The table below lists the gap between filled and empty levels and maximum atomic spin moment of 8 point defects in crystals that contain oxygen, all calculated with BEEF-vdW in VASP 6.6.1. Before these calculations, all structures were relaxed with HSE06.

```
crystal    crystal structure                                    defect  gap between filled and empty levels (eV)  max. spin moment of an atom (μB)
Ni2SiO4               spinel                Cu-doped, cell of 28 atoms                                      0.00                             1.587
Si2N2O                Cmc2_1  far pair of Nb dopants, cell of 40 atoms                                      0.44                             0.733
LiLa2FeO6                R-3                                   16.7% S                                      0.48                             2.382
SnO2                P4_2/mnm                Ru-doped, cell of 24 atoms                                      0.55                             1.444
Li2O                    Pnma                 P-doped, cell of 48 atoms                                      0.59                             0.315
CaGe2O5                 Pbam                 P-doped, cell of 32 atoms                                      0.70                             0.364
Y2O3                    Ia-3                As-doped, cell of 40 atoms                                      0.73                             0.251
YGaO3                   Pnma                 P-doped, cell of 40 atoms                                      0.98                             0.335
```

Gap between filled and empty levels runs from 0.00 eV for Cu-doped Ni2SiO4 up to 0.98 eV for P-doped YGaO3. Where the maximum atomic spin moment is larger, the gap between filled and empty levels is mostly smaller, though not in every case. LiLa2FeO6 with 16.7% S goes against this: its maximum atomic spin moment is larger than that of Cu-doped Ni2SiO4 (2.382 μB against 1.587 μB), yet its gap between filled and empty levels is larger (0.48 eV against 0.00 eV).